Calculated band gaps of crystals that contain scandium

LDA (VWN) calculations performed in FLEUR provide the band gaps of the 12 crystals that contain scandium collected here. The calculations were performed on structures relaxed beforehand with PBEsol. Unlike the other columns, the mean atomic mass is determined by the formula alone and was not calculated.

```json
[
  {"crystal": "ScAlAg2", "structure": "Heusler", "mean atomic mass (u)": 71.9, "band gap (eV)": 0.000},
  {"crystal": "ScInN2", "structure": "R3m", "mean atomic mass (u)": 46.9, "band gap (eV)": 1.295},
  {"crystal": "ScBi", "structure": "rock salt", "mean atomic mass (u)": 127.0, "band gap (eV)": 0.000},
  {"crystal": "Sc2GaInO6", "structure": "Cm", "mean atomic mass (u)": 37.0, "band gap (eV)": 3.345},
  {"crystal": "ScCuF4", "structure": "R-3m", "mean atomic mass (u)": 30.7, "band gap (eV)": 0.686},
  {"crystal": "YScInN3", "structure": "I4mm", "mean atomic mass (u)": 48.5, "band gap (eV)": 0.546},
  {"crystal": "ScNi2Sb", "structure": "Heusler", "mean atomic mass (u)": 71.0, "band gap (eV)": 0.000},
  {"crystal": "Sc2GaN3", "structure": "Immm", "mean atomic mass (u)": 33.6, "band gap (eV)": 0.746},
  {"crystal": "ScAu2", "structure": "I4/mmm", "mean atomic mass (u)": 146.3, "band gap (eV)": 0.000},
  {"crystal": "ScAuSi", "structure": "half-Heusler", "mean atomic mass (u)": 90.0, "band gap (eV)": 0.427},
  {"crystal": "ScAuGe", "structure": "half-Heusler", "mean atomic mass (u)": 104.9, "band gap (eV)": 0.334},
  {"crystal": "ScSb", "structure": "rock salt", "mean atomic mass (u)": 83.4, "band gap (eV)": 0.000}
]
```

The mean band gap is 1.729 eV for the 3 crystals that contain indium and 0.244 eV for all other crystals in the table. Mean atomic mass and band gap are negatively correlated in this set: crystals whose mean atomic mass is higher mostly have a smaller band gap. One exception concerns ScAuSi and ScNi2Sb. The mean atomic mass is higher for ScAuSi (90.0 u) than for ScNi2Sb (71.0 u), whereas the band gap is larger for ScAuSi (0.427 eV) than for ScNi2Sb (0.000 eV).